### Density, volume per atom, maximum zone-centre phonon frequency without LO shift and formation energy of crystals of space group P6_3/mmc

The table lists 6 crystals of space group P6_3/mmc. For each crystal it gives the density, volume per atom, maximum zone-centre phonon frequency without LO shift and formation energy. All values were calculated with MACE-MPA-0 in MACE.

| crystal | density (g/cm³) | volume per atom (Å³) | max. phonon at Γ, no LO shift (cm⁻¹) | formation energy (eV/atom) |
|---|---|---|---|---|
| LiMgSn | 3.763 | 22.06 | 271.8 | −0.25 |
| VHI | 4.198 | 23.58 | 1985.7 | 0.14 |
| Ti2VC2 | 4.792 | 11.83 | 589.9 | −0.57 |
| Cr2AlGe | 6.149 | 13.75 | 220.0 | 0.17 |
| LaZnPd2 | 8.297 | 20.87 | 164.7 | −0.77 |
| WMoN2 | 12.882 | 9.92 | 604.4 | −0.34 |

Crystals with a larger volume per atom mostly have a lower density. This is a tendency, not a strict rule. An exception: LaZnPd2 has a volume per atom of 20.87 Å³, above the 11.83 Å³ of Ti2VC2. Its density, 8.297 g/cm³, is higher than the 4.792 g/cm³ of Ti2VC2. The volume per atom of LaZnPd2 is larger than that of Ti2VC2. Yet LaZnPd2 is the denser of the two. Its atoms are heavier on average, with 104.3 u against 34.1 u. Density is the mean atomic mass over the volume per atom. So the heavier atoms explain the result.